# Density and mean nearest-neighbour distance for a set of crystals of space group Immm that contain sulfur

For 12 crystals of space group Immm that contain sulfur, the table gives the density and mean nearest-neighbour distance. These are calculated values, obtained with PET-OMat-S in UPET. The mean atomic mass column is derived from the formula and is not a computed property.

\begin{tabular}{lrrr}
\hline
crystal & mean atomic mass (u) & density (g/cm³) & mean nearest-neighbour distance (Å) \\
\hline
ZrTi6MoS16 & 41 & 3.40 & 2.3813 \\
InPS3 & 48 & 3.00 & 2.2792 \\
CrGe2SeS2 & 57 & 4.80 & 2.6396 \\
Zr2HfS6 & 61 & 5.01 & 2.6973 \\
GaIn2S3 & 66 & 4.97 & 2.7444 \\
Ge3Se2S & 68 & 5.16 & 2.7673 \\
Ga4Te3S3 & 76 & 5.52 & 2.6964 \\
Cd3Se2S & 88 & 6.40 & 2.7991 \\
Sn3Se2S & 91 & 5.63 & 2.9657 \\
HgPb2S3 & 119 & 7.77 & 2.8453 \\
Pb3SeS2 & 127 & 7.54 & 3.0065 \\
Pb3Se2S & 135 & 7.73 & 3.0456 \\
\hline
\end{tabular}

Of all entries, Pb3Se2S has the largest mean nearest-neighbour distance (3.0456 Å) and InPS3 has the smallest mean nearest-neighbour distance (2.2792 Å). As a rough rule in this set, the higher the mean atomic mass, the larger the mean nearest-neighbour distance, with some pairs breaking the pattern. A case that breaks the pattern is Ga4Te3S3. Its mean atomic mass of 76 u is higher than the 66 u of GaIn2S3, and yet its mean nearest-neighbour distance, at 2.6964 Å, is smaller than the 2.7444 Å of GaIn2S3.